Calculated in-plane Young's modulus and mean nearest-neighbour distance of single layers that contain chlorine

The table below lists the in-plane Young's modulus and mean nearest-neighbour distance of 6 single layers that contain chlorine. All values were calculated with PET-OMAD-S in UPET.

```
crystal  in-plane Young's modulus (N/m)  mean nearest-neighbour distance (Å)
HfNCl                            125.12                               2.3049
PbClF                             48.54                               2.6807
Zn2PCl                            45.97                               2.3208
LiAlCl4                           30.32                               2.3332
CdCl2                             26.79                               2.6297
PbCl2                             14.05                               2.8971
```

The mean nearest-neighbour distance and the in-plane Young's modulus move mostly in opposite directions: a larger mean nearest-neighbour distance usually goes with a lower in-plane Young's modulus. The tendency does not hold for PbClF compared with LiAlCl4. With 2.6807 Å its mean nearest-neighbour distance is larger than the 2.3332 Å of LiAlCl4, while its in-plane Young's modulus of 48.54 N/m is higher than 30.32 N/m.